## Calculated formation energy and elastic constant C44 for crystals of space group Fm-3m

MACE-MPA-0 calculations in MACE gave the formation energy and elastic constant C44 listed here for 15 crystals of space group Fm-3m.

| crystal | formation energy (eV/atom) | C44 (GPa) |
|---|---|---|
| LuYAl2O6 | -3.3198 | 144.2 |
| Ba2TiNbO6 | -3.0882 | 90.2 |
| NaLaTa2O6 | -2.8829 | 31.4 |
| SrTi2SnO6 | -2.8306 | 97.0 |
| CsLaTa2O6 | -2.7324 | 42.6 |
| Sr2ScRuO6 | -2.6127 | 64.7 |
| BaNb2PbO6 | -2.4844 | 44.4 |
| Ca2AlRuO6 | -2.4192 | 72.0 |
| TaAlPb2O6 | -2.3627 | 100.2 |
| NaTa2BiO6 | -2.3322 | 48.7 |
| K2TaSbO6 | -2.2570 | 98.2 |
| Sr2OsGeO6 | -2.0492 | 80.2 |
| NaSr2ClO6 | -1.2052 | 30.2 |
| Cs2TeI6 | -1.0042 | 4.6 |
| Co21Ni2B6 | -0.1320 | 103.0 |

In elastic constant C44, the table spanned 4.6 GPa (Cs2TeI6) to 144.2 GPa (LuYAl2O6). The data gave no sign of a clear link between elastic constant C44 and formation energy.